**Calculated band gap and electron affinity of films with (010) faces**

Here we look at 11 films with (010) faces. Their band gap and electron affinity were calculated in VASP 6.6.1 with LAK, and the table below shows the results. The structures entering these calculations come from an earlier relaxation with PBE.

```
crystal          crystal structure    film  band gap (eV)  electron affinity (eV)
Si2GeN4(010)                P2_1/m   7.5 Å           1.33                     4.7
MgV2O6(010)                   C2/m   6.9 Å           3.22                     4.7
AlGaIn2As4(010)                 Cm   6.3 Å           0.83                     4.5
CuAgS(010)                    Cmcm  13.7 Å           0.73                     4.2
Al3As2P(010)                  Imm2  12.0 Å           1.69                     4.1
K2TaAgS4(010)                 Fddd  13.5 Å           2.32                     3.0
CaMgC4(010)                     Cm   7.4 Å           3.34                     3.0
CaMgF4(010)                   Cmmm  14.3 Å           6.24                     2.5
ZrHfO4(010)                 P2_1/m   5.4 Å           3.43                     2.4
MgSn2O3(010)                P2_1/m   4.0 Å           2.83                     2.3
MgSiN2(010)                 Pna2_1  16.2 Å           3.53                     2.2
```

There is a general tendency in the table for the electron affinity to decrease as the band gap increases. You can see an exception in MgV2O6(010) and Al3As2P(010): MgV2O6(010) has the larger band gap of the two, 3.22 eV compared with 1.69 eV, and still its electron affinity (4.7 eV) is larger than that of Al3As2P(010) (4.1 eV). Likewise, the electron affinity of Si2GeN4(010), 4.7 eV, is larger than that of CuAgS(010), 4.2 eV, even though the band gap of Si2GeN4(010) is larger (1.33 eV versus 0.73 eV).